Calculated mean nearest-neighbour distance, work function, density of states near the Fermi level and surface energy for films with (111) faces

We start from a table of 8 films with (111) faces. The columns give the mean nearest-neighbour distance, work function, density of states near the Fermi level and surface energy, which were obtained from PBE calculations run in Quantum ESPRESSO 7.5.

\begin{tabular}{lrrrrrr}
\hline
crystal & crystal structure & film & mean nearest-neighbour distance (Å) & work function (eV) & DOS within 0.2 eV of the Fermi level (states/eV per atom) & surface energy (J/m²) \\
\hline
Ti3Sn(111) & Cu3Au type & 4.8 Å & 2.7587 & 4.2 & 2.0 & 1.43 \\
Ti(111) & fcc & 9.5 Å & 2.7656 & 4.5 & 2.0 & 1.85 \\
ZrIr3(111) & Cu3Au type & 6.9 Å & 2.7508 & 4.8 & 1.2 & 2.40 \\
NbIr3(111) & Cu3Au type & 4.5 Å & 2.6131 & 4.8 & 1.3 & 2.46 \\
FeSi2(111) & fluorite & 9.3 Å & 2.3003 & 4.9 & 0.7 & 1.34 \\
Cu3Pd(111) & Cu3Au type & 4.3 Å & 2.5803 & 4.9 & 0.4 & 1.37 \\
Pd(111) & fcc & 6.8 Å & 2.7913 & 5.2 & 2.5 & 1.40 \\
NiPt3(111) & Cu3Au type & 9.0 Å & 2.7033 & 5.5 & 1.7 & 1.57 \\
\hline
\end{tabular}

Now compare density of states near the Fermi level with mean nearest-neighbour distance. On the whole, the crystals with a higher density of states near the Fermi level are also the ones whose mean nearest-neighbour distance is larger. A departure from this is found for NbIr3(111) and ZrIr3(111). Although the density of states near the Fermi level of NbIr3(111) is higher (1.3 states/eV per atom versus 1.2 states/eV per atom), its mean nearest-neighbour distance is smaller (2.6131 Å versus 2.7508 Å). The highest density of states near the Fermi level in the table belongs to Pd(111) (2.5 states/eV per atom). The lowest belongs to Cu3Pd(111) (0.4 states/eV per atom).